## A table of net spin moments per atom for crystals that contain lanthanum

Using Quantum ESPRESSO with PBE, the net spin moments per atom of 9 crystals that contain lanthanum were calculated, and they are listed in the following table. The mean atomic mass was not calculated with the method above. It follows from the chemical formula.

| crystal | net moment per atom (μB) | mean atomic mass (u) |
|---|---|---|
| LaAl2FeO6 (R32) | 0.500 | 34.5 |
| LaCrFeO4 (R3m) | 1.128 | 44.4 |
| Sr2LaRuO6 (R-3) | 0.300 | 51.1 |
| LaMn2Si2 (I4/mmm) | 0.744 | 61.0 |
| Ba2LaRuO6 (R-3) | 0.300 | 61.1 |
| La3Re2O10 (C2/m) | 0.056 | 63.3 |
| La2RuBiO6 (R3) | 0.100 | 68.4 |
| La2MnCoSi2 (P-4m2) | 0.150 | 74.6 |
| La2CuRuSb4 (P-4m2) | 0.044 | 116.2 |

Crystals with a larger net spin moment per atom mostly have a lower mean atomic mass. The tendency does not hold for La2MnCoSi2 and La3Re2O10. Although the net spin moment per atom of La2MnCoSi2 is larger (0.150 μB against 0.056 μB), its mean atomic mass is higher (74.6 u against 63.3 u). Grouping the crystals shows that the 4 which contain ruthenium reach a mean net spin moment per atom of 0.186 μB, against 0.516 μB for the others.